Results for films that contain aluminium: mean nearest-neighbour distance and surface energy

The table covers 7 films that contain aluminium. Their mean nearest-neighbour distance and surface energy were obtained from calculations with MACE-MPA-0 in MACE 0.3.16.

```json
[
  {"crystal": "AlGaB2N4(11-20)", "crystal structure": "P3m1", "film": "4.3 Å", "mean nearest-neighbour distance (Å)": 1.5838, "surface energy (J/m²)": 0.90},
  {"crystal": "AlGaInSb3(010)", "crystal structure": "Cm", "film": "19.9 Å", "mean nearest-neighbour distance (Å)": 2.7032, "surface energy (J/m²)": 0.42},
  {"crystal": "Al2CoRu(110)", "crystal structure": "Heusler", "film": "4.1 Å", "mean nearest-neighbour distance (Å)": 2.5300, "surface energy (J/m²)": 2.16},
  {"crystal": "Al2O3(0001)", "crystal structure": "R-3c", "film": "10.8 Å", "mean nearest-neighbour distance (Å)": 1.8145, "surface energy (J/m²)": 1.55},
  {"crystal": "AlN(11-20)", "crystal structure": "wurtzite", "film": "9.4 Å", "mean nearest-neighbour distance (Å)": 1.8590, "surface energy (J/m²)": 2.12},
  {"crystal": "AlCo(100)", "crystal structure": "Pmmn", "film": "9.4 Å", "mean nearest-neighbour distance (Å)": 2.4118, "surface energy (J/m²)": 1.84},
  {"crystal": "TiTaAl3Co(010)", "crystal structure": "Amm2", "film": "7.3 Å", "mean nearest-neighbour distance (Å)": 2.5539, "surface energy (J/m²)": 1.82}
]
```

AlGaInSb3(010) marks the upper end of the mean nearest-neighbour distance range with 2.7032 Å, and AlGaB2N4(11-20) the lower end with 1.5838 Å. There is no clear relation between mean nearest-neighbour distance and surface energy in this table.